The table covers 17 crystals that contain niobium. Their volume per atom and density were not measured but calculated, using r2SCAN as implemented in VASP. Unlike the other columns, the mean atomic mass came directly from the formula of each crystal.

| crystal | volume per atom (Å³) | mean atomic mass (u) | density (g/cm³) |
|---|---|---|---|
| NbAg3Te2S2 (Cmm2) | 29.998 | 92.0 | 5.091 |
| Nb6BiSb (Pm-3) | 18.773 | 111.0 | 9.820 |
| TaNbW2S7O (Cm) | 18.466 | 73.5 | 6.609 |
| Nb15Sn (Pm-3m) | 18.204 | 94.5 | 8.622 |
| Ta3Nb4W2Mo (Amm2) | 17.270 | 137.8 | 13.251 |
| NbW (Cmmm) | 16.785 | 138.4 | 13.689 |
| TaNb3P4 (C2) | 15.884 | 72.9 | 7.626 |
| CsNb2InO7 (P4/mmm) | 15.254 | 49.6 | 5.399 |
| TiNbSi2 (Pmmm) | 15.110 | 49.2 | 5.411 |
| TaNb3As2N2 (Cm) | 14.076 | 79.7 | 9.401 |
| ZrHf2NbO8 (P2) | 13.804 | 55.8 | 6.707 |
| NbN (zinc blende) | 13.392 | 53.5 | 6.628 |
| BaCaNb2O6 (P4/mmm) | 13.265 | 45.9 | 5.749 |
| TaNbW2S2O6 (Cm) | 13.172 | 66.8 | 8.422 |
| TaNb3O8 (C222) | 11.959 | 49.0 | 6.800 |
| HfNbN2 (P-6m2) | 11.058 | 74.9 | 11.240 |
| TiNbV2O8 (Cmmm) | 10.565 | 30.9 | 4.855 |

The volume per atom ranged from 10.565 Å³ for TiNbV2O8 to 29.998 Å³ for NbAg3Te2S2. Where the mean atomic mass was higher, the volume per atom was mostly larger too. Not every pair followed it. HfNbN2 had a higher mean atomic mass than TiNbSi2 (74.9 u against 49.2 u), but a volume per atom of 11.058 Å³, which was smaller than the 15.110 Å³ of TiNbSi2. Likewise, NbW had a higher mean atomic mass than NbAg3Te2S2, 138.4 u compared with 92.0 u. Its volume per atom, at 16.785 Å³, was nevertheless smaller than the 29.998 Å³ recorded for NbAg3Te2S2.